Table of density and mean nearest-neighbour distance for crystals of four elements

The table lists the density and mean nearest-neighbour distance of 15 crystals of four elements, as calculated with r2SCAN in GPAW.

| crystal | structure | density (g/cm³) | mean nearest-neighbour distance (Å) |
|---|---|---|---|
| ZrHfTaSi | Pm | 10.32 | 2.688 |
| In2CuAuTe4 | I-4 | 6.56 | 2.663 |
| MgGe2SnN4 | Cm | 5.32 | 1.911 |
| Ca2LaGeP | P4mm | 3.22 | 2.806 |
| CeCuPbO4 | I4mm | 7.71 | 2.167 |
| Ga3AuAs2Se2 | P-4m2 | 6.20 | 2.476 |
| AlGa2SbP2 | I-4m2 | 4.20 | 2.436 |
| Pd2Bi2TeSe | P2_1 | 9.59 | 2.727 |
| Al2GaIn5Se8 | C2 | 5.17 | 2.586 |
| Al3Mo3SiGe2 | C2 | 6.81 | 2.594 |
| NaLaPb2O6 | P4/mmm | 7.51 | 2.267 |
| TaWMo2As4 | Pmm2 | 10.77 | 2.560 |
| NbAlPb2O6 | P4/mmm | 8.57 | 2.089 |
| Sr3Zr3In2C2 | P-4m2 | 5.51 | 2.592 |
| ScInCdSe4 | P222 | 4.73 | 2.595 |

The largest mean nearest-neighbour distance in the table is found for Ca2LaGeP (2.806 Å), the smallest for MgGe2SnN4 (1.911 Å). No consistent connection is found here between mean nearest-neighbour distance and density.